Change in volume per atom and distance to the site's neighbours for a set of point defects in crystals that contain aluminium

Each row is one of 12 point defects in crystals that contain aluminium. The columns give the change in volume per atom and distance to the site's neighbours. These were calculated in SevenNet 0.13.0 with SevenNet-l3i5.

```
crystal    crystal structure                                         defect  change in volume (%)  mean distance to neighbours (Å)
AlBN2                  P-4m2                     Si-doped, cell of 32 atoms                 -0.72                             1.76
Al3GaO6                   Cm                     Ge-doped, cell of 40 atoms                  0.69                             1.98
Al2O3                   R-3c                     Ge-doped, cell of 40 atoms                  1.79                             2.03
GaAlN2                  R-3m                                        12.5% C                  1.07                             2.08
ScAl2N3                P-3m1                      C-doped, cell of 36 atoms                  0.52                             2.12
Al2NiO4               spinel                     Sb-doped, cell of 28 atoms                  4.82                             2.14
AlNi               CsCl type                                       12.5% Ga                  0.39                             2.50
Ca4Al6O13              I-43m                      F-doped, cell of 46 atoms                  1.51                             2.54
AlGa2As2P               Imm2  25% Pb, −1% biaxial strain in the (010) plane                  4.33                             2.66
AlAs               rock salt                     Se-doped, cell of 54 atoms                 -0.03                             2.69
YAlIr                   Imma                                         25% Zn                 -0.05                             2.71
Al4Ag3                I4/mmm                                       16.7% Au                  0.50                             2.97
```

The change in volume per atom ranges from -0.72 % for Si-doped AlBN2 to 4.82 % for Sb-doped Al2NiO4. In this table, the distance to the site's neighbours does not follow the change in volume per atom in any clear way.